For this table we took 8 crystals of space group P6_3mc and ran PET-OMat-S calculations in UPET 0.3.1 to get their Young's modulus and formation energy.

```
crystal  Young's modulus (GPa)  formation energy (eV/atom)
KMgAs                     34.0                     -0.4937
Zr3SiC4                  155.0                     -0.3155
GePbC2                   202.3                      1.0499
TaC                      153.0                     -0.1028
ScGaAu                   105.1                     -0.7365
HfFe4Mo                  158.5                     -0.1145
CaCuBi                    71.3                     -0.4612
HfTaFe4                  163.1                     -0.2481
```

The highest formation energy in the table belonged to GePbC2 (1.0499 eV/atom), and the lowest formation energy belonged to ScGaAu (-0.7365 eV/atom). There was a rough trend: a higher formation energy tended to come with a higher Young's modulus. Take TaC and HfTaFe4. TaC had a higher formation energy (-0.1028 eV/atom vs. -0.2481 eV/atom) but a lower Young's modulus (153.0 GPa vs. 163.1 GPa), which went against the trend. Averaged over the 3 crystals that contain carbon, the formation energy came to 0.2105 eV/atom, and over the rest to -0.4108 eV/atom.